For 16 crystals of space group R3m, the elastic constant C13, Young's modulus, minimum optical phonon frequency and elastic constant C12 given below were calculated with PET-OMat-S, using UPET 0.3.1.

```
crystal     C13 (GPa)  Young's modulus (GPa)  min. optical phonon at Γ (cm⁻¹)  C12 (GPa)
Ta3VCrC5        171.2                 421.81                             75.9      170.4
TiNbWC2         150.7                 324.39                            120.5      112.6
LuFeCoO4        111.4                 151.67                             84.2      121.9
ZrCrSiC         109.6                 114.59                            153.1      105.5
Al5NiRu          87.1                 102.67                             55.2       72.9
Li3Hf2Ir3B       83.5                 171.49                             70.6      100.0
NiGeTeS          54.8                  76.14                             70.0       44.2
Ni3Sn2PCl        53.2                  74.43                             83.9       45.5
Al4InP4N         47.9                  80.24                             48.2       74.6
AgSbS2           46.5                  28.23                             14.5       33.7
Zn4CdSe3S2       33.6                  66.76                             33.6       38.4
MgHg4SeS4        32.9                  43.84                             20.4       39.6
In4SbAs2P        26.7                  57.60                             28.8       29.3
Ga5Sb3AsP        23.7                  77.14                             34.4       31.2
MgCd4Te4Se       23.6                  34.37                             19.9       27.5
GePbTeS          20.2                  41.27                             44.9       21.6
```

The minimum optical phonon frequency is highest for ZrCrSiC, at 153.1 cm⁻¹, and lowest for AgSbS2, at 14.5 cm⁻¹. The minimum optical phonon frequency and the Young's modulus tend to increase together across the table. Contrary to this tendency, the Young's modulus of ZrCrSiC (114.59 GPa) is lower than that of Ta3VCrC5 (421.81 GPa), even though the minimum optical phonon frequency of ZrCrSiC (153.1 cm⁻¹) is higher than that of Ta3VCrC5 (75.9 cm⁻¹).